Set: 9 crystals of space group P31m that contain carbon. Quantities: volume per atom, lattice parameter c, density and band gap. Source: PBEsol calculations in the unnamed plane-wave code.

| crystal | volume per atom (Å³) | c (Å) | density (g/cm³) | band gap (eV) |
|---|---|---|---|---|
| Si6GeC5 | 11.72 | 5.27 | 3.556 | 1.40 |
| Si2SnC | 17.20 | 6.09 | 4.511 | 0.21 |
| Ti5NbC3 | 12.99 | 4.88 | 5.231 | 0.00 |
| Si3Ge2PbC6 | 11.95 | 5.31 | 5.893 | 1.66 |
| NbV5C3 | 11.16 | 4.57 | 6.345 | 0.00 |
| SiSn5C6 | 14.82 | 5.68 | 6.476 | 1.49 |
| Si3GePb2C6 | 12.91 | 5.47 | 6.897 | 1.18 |
| Hf5NbC3 | 15.58 | 5.21 | 12.097 | 0.00 |
| Ta5NbC3 | 13.64 | 4.93 | 13.977 | 0.00 |

Lattice parameter c: 5.27 Å for Si6GeC5, 5.21 Å for Hf5NbC3. Band gap: 1.40 eV and 0.00 eV. Close in the first, clearly apart in the second. A larger lattice parameter c usually goes with a larger band gap in this table. Compare Si2SnC and Si3Ge2PbC6. Si2SnC has the larger lattice parameter c, 6.09 Å against 5.31 Å. Its band gap, 0.21 eV, is still smaller than the 1.66 eV of Si3Ge2PbC6. The 4 crystals that contain niobium have a mean band gap of 0.00 eV. The rest average 1.19 eV.